This memo covers 11 crystals that contain barium. Their band gaps come from TPSS calculations run in VASP 6.6.1 and are given in the table that follows. Before these calculations, all structures had been relaxed with PBE. Unlike the other columns, the mean atomic mass needs no calculation, since the formula alone determines it.

```
crystal      structure  band gap (eV)  mean atomic mass (u)
BaSrTi2O6        Fm-3m          1.841                 41.67
BaSr2Ta3O9        Cmmm          0.000                 66.63
Ba3BiN        P6_3/mmc          0.756                127.00
BaPbPI            Pmm2          0.184                125.60
BaSrTiRuO6        P4mm          0.000                 46.99
BaTiTe3             Pm          0.000                113.60
Ba2WTeO8           I-4          3.268                 59.51
BaTiSe3           Amm2          0.000                 84.42
BaTiS3            Amm2          0.168                 56.28
BaTiO3            Amm2          2.426                 46.64
Ba3ZrRuSnO9       Amm2          0.000                 57.80
```

A clean group trend appears in BaTiO3 2.426 eV, BaTiS3 0.168 eV, BaTiSe3 0.000 eV: as one element moves down its group, the band gap falls step by step. In this table, mean atomic mass and band gap show no clear relation to each other. Compare BaSrTiRuO6 (mean atomic mass 46.99 u) with BaTiO3 (mean atomic mass 46.64 u). The mean atomic mass is nearly the same, yet the band gap is 0.000 eV in one case and 2.426 eV in the other. Group the rows into the 6 crystals that contain oxygen and the rest. The first group has a mean band gap of 1.256 eV, the second a mean of 0.222 eV.